Below are 8 crystals that contain aluminium. Their elastic constant C44, Debye temperature and Young's modulus were calculated using MACE-MPA-0+D3(BJ) as implemented in MACE. The mean atomic mass follows from the formula alone and needs no calculation.

```
crystal	structure	C44 (GPa)	elastic Debye temperature (K)	mean atomic mass (u)	Young's modulus (GPa)
AlInCu2O4	P-3m1	20.01	396.94	41.6	115.30
Al3GaSe6	R3	23.83	297.54	62.4	80.04
Al2CuAgSe4	I-4	24.77	228.45	67.7	50.27
Al3AsP2	I-4m2	58.97	457.82	36.3	108.76
AlIn3O6	R3	76.50	503.85	46.7	204.64
Y2AlGa2N5	R-3m	89.55	551.78	41.4	222.23
AlBN2	P3m1	101.67	1034.52	16.5	334.65
AlSiCN	P3m1	102.50	969.74	20.3	331.30
```

Crystals with a higher Young's modulus tend to have a higher Debye temperature as well. One exception is AlInCu2O4, whose Young's modulus of 115.30 GPa is higher than the 108.76 GPa of Al3AsP2, whilst its Debye temperature, 396.94 K, is lower than 457.82 K. Of the crystals listed, 3 contain nitrogen. Their mean Young's modulus is 296.06 GPa, compared with 111.80 GPa for the rest. Of these crystals, AlBN2 has the highest Young's modulus, at 334.65 GPa, whilst Al2CuAgSe4 has the lowest Young's modulus, at 50.27 GPa.